Results for point defects in crystals that contain platinum: defect formation energy, maximum shift of a host atom and density of states near the Fermi level

This table gathers calculated values of the defect formation energy, maximum shift of a host atom and density of states near the Fermi level for 6 point defects in crystals that contain platinum. All of them come from r2SCAN+rVV10 calculations run in VASP 6.6.1.

| crystal | crystal structure | defect | defect formation energy (eV) | max. shift of a host atom (Å) | DOS within 0.4 eV of the Fermi level (states/eV per atom) |
|---|---|---|---|---|---|
| PtTe | R-3m | Te interstitial, cell of 29 atoms | 2.527 | 2.236 | 0.41 |
| PtSnSe4 | P2/m | Se vacancy (next to 1 Pt and 2 Sn), cell of 23 atoms | 1.748 | 0.710 | 0.07 |
| PtSeS | P3m1 | Pt-on-Se antisite (site 2 of 3), cell of 36 atoms | 1.157 | 0.283 | 0.07 |
| Pt3Te2Se2S2 | P3m1 | Pt-on-Te antisite (site 2 of 2), cell of 36 atoms | 1.097 | 0.253 | 0.24 |
| PtTeSe | P3m1 | Te vacancy, cell of 26 atoms | 2.281 | 0.119 | 0.37 |
| Pt3Se4S2 | C2/m | Se-on-S antisite, cell of 27 atoms | 0.082 | 0.041 | 0.13 |

Of the crystals in the table, the Te interstitial in PtTe has the largest maximum shift of a host atom, at 2.236 Å, and the Se-on-S antisite in Pt3Se4S2 the smallest maximum shift of a host atom, at 0.041 Å. The two properties tend to move together: where the maximum shift of a host atom is larger, the defect formation energy is usually higher too. One exception is the Pt-on-Se antisite in PtSeS compared with the Te vacancy in PtTeSe. Although the maximum shift of a host atom of the Pt-on-Se antisite in PtSeS is larger, at 0.283 Å against 0.119 Å, its defect formation energy of 1.157 eV is lower than the 2.281 eV of the Te vacancy in PtTeSe. A mean maximum shift of a host atom of 0.192 Å is found for the 3 crystals that contain sulfur, and one of 1.022 Å for the remaining crystals. The defects are neutral, and their energies refer to atoms exchanged with the pure elements.